### Crystals of space group I-42d: band gap and effective electron mass

Computed with mBJ (VASP 6.6.1): band gap and effective electron mass for 8 crystals of space group I-42d. All structures had been relaxed with HSE06 before these runs. The mean atomic mass needs no calculation, just the formula.

| crystal | band gap (eV) | electron mass (mₑ) | mean atomic mass (u) |
|---|---|---|---|
| ZnCN2 | 5.2 | 0.863 | 26.4 |
| GeSe2 | 2.5 | 0.815 | 76.9 |
| MgCN2 | 6.2 | 0.792 | 16.1 |
| SnS2 | 3.0 | 0.611 | 60.9 |
| SnSe2 | 2.2 | 0.441 | 92.2 |
| AlAuS2 | 1.7 | 0.253 | 72.0 |
| AlAgTe2 | 2.0 | 0.183 | 97.5 |
| Ga2GeS | 1.5 | 0.122 | 61.0 |

ZnCN2 tops the table in effective electron mass with 0.863 mₑ, while Ga2GeS sits at the bottom with 0.122 mₑ. Crystals with a larger effective electron mass mostly have a larger band gap too. ZnCN2 and MgCN2 go against this: ZnCN2 has the larger effective electron mass (0.863 mₑ vs 0.792 mₑ), yet its band gap is smaller (5.2 eV vs 6.2 eV). Averaged over the 3 crystals that contain sulfur, the effective electron mass is 0.329 mₑ, against 0.619 mₑ for the rest.